Using SevenNet 0.13.0 with SevenNet-l3i5, we calculated the change in volume per atom, distance to the site's neighbours and substitution energy of 9 lead-doped crystals. The table summarises these values.

| crystal | crystal structure | defect | change in volume (%) | mean distance to neighbours (Å) | substitution energy (eV) |
|---|---|---|---|---|---|
| WMoSi4 | I4_1/amd | Pb-doped, cell of 24 atoms | 4.94 | 2.811 | 6.009 |
| SiO2 | rutile | Pb-doped, cell of 48 atoms | 4.72 | 2.082 | 8.666 |
| FePt2MoSn2 | R3m | Pb-doped, cell of 24 atoms | 2.94 | 2.877 | 3.161 |
| GaCo | CsCl type | Pb-doped, cell of 32 atoms | 2.50 | 2.618 | 2.358 |
| TaAl3 | I4/mmm | Pb-doped, cell of 36 atoms | 1.48 | 2.913 | 1.802 |
| CoSn2 | I4/mcm | Pb-doped, cell of 24 atoms | 1.39 | 3.236 | 0.516 |
| AlInAs2 | P-4m2 | Pb-doped, cell of 32 atoms | 0.91 | 2.791 | 0.820 |
| InBi | P4/nmm | Pb-doped, cell of 32 atoms | 0.58 | 3.396 | 0.071 |
| Sr2HfTiO6 | I4/m | Pb-doped, cell of 30 atoms | 0.27 | 2.874 | 4.163 |

Crystals with a larger distance to the site's neighbours mostly have a lower substitution energy, although this is a tendency rather than a strict rule. Not every pair follows this. Although Pb-doped FePt2MoSn2 has a larger distance to the site's neighbours than Pb-doped AlInAs2 (2.877 Å against 2.791 Å), its substitution energy is higher (3.161 eV against 0.820 eV). Likewise, Pb-doped WMoSi4 and Pb-doped GaCo do not follow the tendency. With 2.811 Å, the distance to the site's neighbours of Pb-doped WMoSi4 is larger than the 2.618 Å of Pb-doped GaCo, but its substitution energy of 6.009 eV is higher than the 2.358 eV found for Pb-doped GaCo. The distance to the site's neighbours of Pb-doped WMoSi4 (2.811 Å) is close to that of Pb-doped AlInAs2 (2.791 Å). Their substitution energy, however, is quite different, 6.009 eV for Pb-doped WMoSi4 and 0.820 eV for Pb-doped AlInAs2. Among these crystals, Pb-doped SiO2 has the highest substitution energy, at 8.666 eV, and Pb-doped InBi the lowest substitution energy, at 0.071 eV.